The following table gives outward shift of the neighbours and defect formation energy for 14 silicon vacancies, as calculated by UPET at the PET-OMAD-S level.

| crystal | crystal structure | defect | mean outward shift of neighbours (Å) | defect formation energy (eV) |
|---|---|---|---|---|
| SiC | P3m1 | Si vacancy (site 1 of 5), cell of 39 atoms | 0.20 | 7.10 |
| Ru4SiGe3 | R3 | Si vacancy, cell of 31 atoms | 0.04 | 3.23 |
| LaPt2Si | R-3m | Si vacancy, cell of 31 atoms | 0.02 | 2.51 |
| Si6GeC5 | P31m | Si vacancy (site 3 of 3), cell of 35 atoms | 0.02 | 2.20 |
| W2MoSi3Ge3 | Cm | Si vacancy (next to 3 Ge, 2 Mo, 2 Si and 3 W), cell of 26 atoms | -0.02 | 2.00 |
| ZrTiSi4 | Amm2 | Si vacancy (site 3 of 4), cell of 29 atoms | -0.03 | 1.76 |
| Si7C3 | R3m | Si vacancy (site 7 of 7), cell of 29 atoms | -0.04 | -0.51 |
| RuSi | P2_13 | Si vacancy, cell of 31 atoms | -0.04 | 3.18 |
| W2MoSi6 | C222 | Si vacancy (next to 3 Mo, 5 Si and 2 W), cell of 35 atoms | -0.04 | 1.02 |
| TiMoSi2 | Pmn2_1 | Si vacancy (next to 3 Mo, 2 Si and 4 Ti), cell of 31 atoms | -0.04 | 2.15 |
| Si2GeSn | Pmm2 | Si vacancy (next to 4 Sn), cell of 23 atoms | -0.39 | 1.14 |
| Si5Ge6Sn | Pmm2 | Si vacancy (site 1 of 3), cell of 23 atoms | -0.40 | 2.14 |
| Si7Ge4Sn | Cm | Si vacancy (site 6 of 7), cell of 23 atoms | -0.42 | 1.59 |
| SiGe2Sn3 | P3m1 | Si vacancy, cell of 23 atoms | -0.47 | -0.06 |

The highest defect formation energy in the table is that of the Si vacancy in SiC (7.10 eV), the lowest that of the Si vacancy in Si7C3 (-0.51 eV). Crystals with a higher defect formation energy tend to have a larger outward shift of the neighbours. The Si vacancy in Si7Ge4Sn departs from the tendency relative to the Si vacancy in Si7C3: defect formation energy 1.59 eV against -0.51 eV, outward shift of the neighbours -0.42 Å against -0.04 Å. Its outward shift of the neighbours is thus smaller although its defect formation energy is higher. The Si vacancy in TiMoSi2 and the Si vacancy in Si5Ge6Sn have nearly the same defect formation energy (2.15 eV and 2.14 eV) but clearly different outward shift of the neighbours (-0.04 Å and -0.40 Å).

Defect energies are for neutral defects, with atoms exchanged with the pure elements.